The gap between filled and empty levels and maximum shift of a host atom of 10 point defects in crystals that contain tungsten were calculated with PBE, using the unnamed plane-wave code, and are collected in the table.

```
crystal,crystal structure,defect,gap between filled and empty levels (eV),max. shift of a host atom (Å)
Sr2MgWO6,I4/m,"W-on-Mg antisite, cell of 40 atoms",0.000,0.1
MgZnW2O8,P2,"W vacancy (site 2 of 2), cell of 23 atoms",0.000,0.4
WO3,P4/nmm,"W vacancy, cell of 31 atoms",0.000,0.9
SrWO4,I4_1/a,"Sr vacancy, cell of 23 atoms",0.000,0.3
WMoSi4,P2,"W vacancy (site 2 of 3), cell of 35 atoms",0.000,0.1
Li2CuWMoO8,P1,"Li vacancy (site 1 of 2), cell of 25 atoms",0.052,0.2
W2MoSeS5,–,"W vacancy (next to 5 S and 1 Se), sheet, cell of 26 atoms",0.101,0.3
WS2,–,"W vacancy, sheet, cell of 35 atoms",0.263,0.1
WMoO6,P4mm,"W-on-Mo antisite, cell of 32 atoms",0.291,0.0
WSeS,–,"S-on-Se antisite, sheet, cell of 36 atoms",1.680,0.0
```

Splitting the table, the 3 crystals that contain sulfur average 0.681 eV in gap between filled and empty levels, while the others average 0.049 eV. Where the gap between filled and empty levels is larger, the maximum shift of a host atom is mostly smaller. The tendency does not hold for the W vacancy in W2MoSeS5 and the W-on-Mg antisite in Sr2MgWO6. Although the W vacancy in W2MoSeS5 has the larger gap between filled and empty levels of the two (0.101 eV, 0.000 eV), its maximum shift of a host atom of 0.3 Å is larger than the 0.1 Å of the W-on-Mg antisite in Sr2MgWO6. The tendency also fails for the Li vacancy in Li2CuWMoO8 and the W vacancy in WMoSi4. Although the Li vacancy in Li2CuWMoO8 has the larger gap between filled and empty levels of the two (0.052 eV, against 0.000 eV for the W vacancy in WMoSi4), its maximum shift of a host atom is larger: 0.2 Å as opposed to 0.1 Å.